### Crystals that contain oxygen: band gap, mean nearest-neighbour distance, effective electron mass and effective hole mass

For 9 crystals that contain oxygen we calculated the band gap, mean nearest-neighbour distance, effective electron mass and effective hole mass with r2SCAN+D3(BJ) in VASP, and the results are gathered in the table below.

| crystal | band gap (eV) | mean nearest-neighbour distance (Å) | electron mass (mₑ) | hole mass (mₑ) |
|---|---|---|---|---|
| LiHO (P4/nmm) | 5.082 | 1.2858 | 0.688 | 1.84 |
| SO2 (P4_12_12) | 3.018 | 1.4410 | 3.467 | 2.27 |
| Si2H2O3 (R-3) | 6.893 | 1.5261 | 1.246 | 5.69 |
| Hg2SO4 (P2/c) | 2.319 | 1.6879 | 0.381 | 0.51 |
| As2O3 (Fd-3m) | 4.540 | 1.8052 | 1.306 | 3.22 |
| Hg2TeO4 (P2/c) | 0.765 | 1.9611 | 0.224 | 0.74 |
| NbCl3O (P4_2/mnm) | 2.766 | 2.1862 | 1.102 | 1.87 |
| W4Se5O3 (Cm) | 0.709 | 2.2405 | 0.497 | 0.75 |
| CsAgO (Cmcm) | 1.619 | 2.3541 | 0.949 | 0.71 |

- Of all the crystals in the table, Si2H2O3 has the largest band gap at 6.893 eV, while W4Se5O3 has the smallest at 0.709 eV.
- Crystals with a larger mean nearest-neighbour distance mostly have a smaller band gap, although the trend is not strict.
- The tendency does not hold for Si2H2O3 and LiHO. Although the mean nearest-neighbour distance of Si2H2O3 is larger (1.5261 Å against 1.2858 Å), its band gap is larger than that of LiHO (6.893 eV against 5.082 eV).